Calculated density of states near the Fermi level and outward shift of the neighbours of aluminium vacancies

Here I report calculated density of states near the Fermi level and outward shift of the neighbours for 10 aluminium vacancies. All values come from r2SCAN calculations carried out in VASP 6.6.1.

```
crystal	crystal structure	defect	DOS within 0.4 eV of the Fermi level (states/eV per atom)	mean outward shift of neighbours (Å)
Al2Pt	antifluorite	Al vacancy, cell of 23 atoms	0.40	0.06
Al5W	P6_322	Al vacancy (site 1 of 3), cell of 47 atoms	0.20	-0.04
TaNb2Al12Mo	Pmmm	Al vacancy (site 3 of 6), cell of 31 atoms	0.26	-0.05
NbAl6W	C2/m	Al vacancy (next to 8 Al, 2 Nb and 2 W), cell of 23 atoms	0.17	-0.03
Al7Cu	C2/m	Al vacancy (site 4 of 4), cell of 31 atoms	0.36	-0.03
TiTaNbAl9	Fmm2	Al vacancy (next to 8 Al, 2 Ta and 2 Ti), cell of 35 atoms	0.36	-0.04
TiAl6Mo	C2/m	Al vacancy (next to 8 Al, 2 Mo and 2 Ti), cell of 23 atoms	0.36	-0.02
HfNb3Al2C2	P3m1	Al vacancy (next to 6 Al and 6 Nb), cell of 31 atoms	0.37	-0.02
SrAl4	I4/mmm	Al vacancy (5-fold site), cell of 44 atoms	0.29	-0.15
HfNbAlC	P-3m1	Al vacancy, cell of 31 atoms	0.41	-0.01
```

In terms of outward shift of the neighbours, the Al vacancy in Al2Pt (0.06 Å) and the Al vacancy in SrAl4 (-0.15 Å) mark the two ends of the set. I observe a tendency for the outward shift of the neighbours to increase along with the density of states near the Fermi level, with some exceptions. Compare the Al vacancy in SrAl4 and the Al vacancy in NbAl6W. The density of states near the Fermi level of the Al vacancy in SrAl4 is higher (0.29 states/eV per atom against 0.17 states/eV per atom), but its outward shift of the neighbours is smaller (-0.15 Å against -0.03 Å), contrary to the tendency.